## The density of states near the Fermi level and basal-plane product of resistivity and mean free path of crystals of space group P4mm as calculated

For 12 crystals of space group P4mm, the following table gives the density of states near the Fermi level and basal-plane product of resistivity and mean free path. These values come from calculations with PBE, carried out in VASP 6.6.1.

```
crystal	DOS within 0.2 eV of the Fermi level (states/eV per atom)	basal-plane product of resistivity and mean free path (×10⁻¹⁶ Ω m²)
Al3NiRhRu	0.281	14.23
NbCr2WN2	0.384	9.53
TiCoNiAg	0.389	27.43
TiCoCuPt	0.440	18.06
TiAgRuW	0.578	11.64
TiAlCoIr	0.579	20.94
TiCoRuW	0.752	9.01
TiAlCoAg	0.823	9.32
CoNiCuPt	1.015	6.68
Fe2CoNi	1.048	6.81
Mn2PdPt	1.166	8.75
Ni2PdPt	1.386	6.10
```

Crystals with a higher density of states near the Fermi level tend to have a smaller basal-plane product of resistivity and mean free path, although this is a tendency rather than a strict rule. Compare TiAlCoIr with NbCr2WN2: TiAlCoIr has the higher density of states near the Fermi level, 0.579 states/eV per atom against 0.384 states/eV per atom, while its basal-plane product of resistivity and mean free path of 20.94 ×10⁻¹⁶ Ω m² is larger than the 9.53 ×10⁻¹⁶ Ω m² of NbCr2WN2. The density of states near the Fermi level ranges from 0.281 states/eV per atom for Al3NiRhRu up to 1.386 states/eV per atom for Ni2PdPt, so these two crystals mark the lowest and the highest density of states near the Fermi level in the table. A mean density of states near the Fermi level of 1.002 states/eV per atom is found for the 4 crystals that contain platinum, against 0.604 states/eV per atom for all the rest.